## Calculated distance to the site's neighbours and change in volume per atom of point defects in crystals that contain tantalum

For 10 point defects in crystals that contain tantalum, the distance to the site's neighbours and change in volume per atom were calculated with PBE using VASP 6.6.1, and the results are given below.

```
crystal     crystal structure                      defect  mean distance to neighbours (Å)  change in volume (%)
NaLiTa2O6                  R3  Mg-doped, cell of 40 atoms                             2.19                 −1.45
TaCr2             cubic Laves                    12.5% Ti                             2.89                 −0.43
TaNbC2                  P-6m2                     6.25% O                             2.22                 −0.08
TaVO5                    Pmm2                        5% N                             1.65                  0.12
TaNbW2                   P2/m                    12.5% Zr                             2.84                  0.57
TaNbC                    P3m1                    11.1% Hf                             2.26                  0.62
TaWN2                   P-6m2                     5.56% O                             2.31                  0.86
Ba3Ta2CdO9              P-3m1  Hf-doped, cell of 30 atoms                             2.09                  0.99
TiTaCN                 P4/mmm  Sb-doped, cell of 32 atoms                             2.24                  2.66
Ta2O5                    Cmmm                       20% F                             2.22                  3.63
```

Across the table, knowing the change in volume per atom of a crystal says little about its distance to the site's neighbours. Of all entries, TaCr2 with 12.5% Ti has the largest distance to the site's neighbours, 2.89 Å, and TaVO5 with 5% N the smallest, 1.65 Å. A mean distance to the site's neighbours of 2.04 Å holds for the 4 crystals that contain oxygen, and a mean of 2.46 Å for all others.